Computed values of the Poisson's ratio, elastic constant C33, density and volume per atom are given for 10 crystals that contain cadmium. We used PBEsol within VASP 6.6.1.

| crystal | structure | Poisson's ratio | C33 (GPa) | density (g/cm³) | volume per atom (Å³) |
|---|---|---|---|---|---|
| CdAg2SnTe4 | I-42m | 0.365 | 55.18 | 6.052 | 32.830 |
| Cd3Te2Se | I-4m2 | 0.357 | 55.30 | 5.782 | 32.138 |
| CdSiSb2 | I-42d | 0.296 | 68.78 | 5.340 | 29.857 |
| BeCd2Te2S | I-4m2 | 0.325 | 76.71 | 5.392 | 26.747 |
| CdPbSe2 | R-3m | 0.325 | 86.50 | 7.851 | 25.252 |
| BaCd2P2 | P-3m1 | 0.251 | 99.70 | 5.689 | 24.760 |
| MgZn2CdS4 | R3m | 0.344 | 118.54 | 3.839 | 21.394 |
| BeCdTeSe | P3m1 | 0.321 | 124.14 | 5.452 | 24.974 |
| Be3CdSe3S | R3m | 0.292 | 134.87 | 4.517 | 18.768 |
| Zn3CdO4 | P3m1 | 0.389 | 215.06 | 6.018 | 12.849 |

Among these crystals, the elastic constant C33 is highest for Zn3CdO4 (215.06 GPa). It is lowest for CdAg2SnTe4 (55.18 GPa). A larger volume per atom usually goes with a lower elastic constant C33 in this set. The trend does not hold for BeCdTeSe and BaCd2P2. BeCdTeSe has a volume per atom of 24.974 Å³, which is larger than the 24.760 Å³ of BaCd2P2. Its elastic constant C33 of 124.14 GPa is still higher than the 99.70 GPa of BaCd2P2. For the 4 crystals that contain tellurium, the elastic constant C33 averages 77.83 GPa. For the others, it averages 120.58 GPa. Such calculations leave open whether each of these crystals can be made. Some are so far known only on paper.